Elastic constant C12 and Young's modulus of crystals of three elements

The table below lists the elastic constant C12 and Young's modulus of 15 crystals of three elements, calculated with MACE-MPA-0 in MACE.

| crystal | C12 (GPa) | Young's modulus (GPa) |
|---|---|---|
| Na2AgI3 (P-3m1) | 16.63 | 20.3 |
| Ni2CuTe4 (spinel) | 53.30 | 58.4 |
| Ge2TeSe (P4/mmm) | 60.71 | 80.9 |
| MgCdO2 (P-4m2) | 48.00 | 82.2 |
| Si3Ge2Sn (P3m1) | 48.92 | 83.3 |
| Cr3PO7 (R3m) | 123.96 | 86.7 |
| Ba4CaO5 (I4/m) | 41.53 | 94.2 |
| YScSb (P4/nmm) | 60.88 | 106.1 |
| Hf2MnNi (P4/mmm) | 85.11 | 167.3 |
| ZrNb2H4 (I4_1/a) | 144.09 | 172.9 |
| Mg2SnO4 (spinel) | 119.63 | 176.4 |
| Zn2RhRu (Heusler) | 120.72 | 184.6 |
| Nb2CoIr (P4/mmm) | 156.01 | 186.3 |
| LiTaRu2 (Heusler) | 104.26 | 209.1 |
| CoCuW6 (Pm-3) | 144.52 | 279.6 |

Of the crystals in the table, Nb2CoIr has the highest elastic constant C12, at 156.01 GPa, and Na2AgI3 has the lowest, at 16.63 GPa. Crystals with a higher elastic constant C12 tend to have a higher Young's modulus as well, though the trend is not strict. Compare Ge2TeSe with Ba4CaO5. The former has the higher elastic constant C12, 60.71 GPa against 41.53 GPa, but its Young's modulus is lower, 80.9 GPa against 94.2 GPa. ZrNb2H4 is also an exception when set beside LiTaRu2, because its elastic constant C12 of 144.09 GPa is higher than the 104.26 GPa of LiTaRu2 while its Young's modulus of 172.9 GPa is lower than the 209.1 GPa of LiTaRu2. The crystals ZrNb2H4 and CoCuW6 have nearly the same elastic constant C12, 144.09 GPa and 144.52 GPa, but their Young's modulus differs clearly, at 172.9 GPa and 279.6 GPa.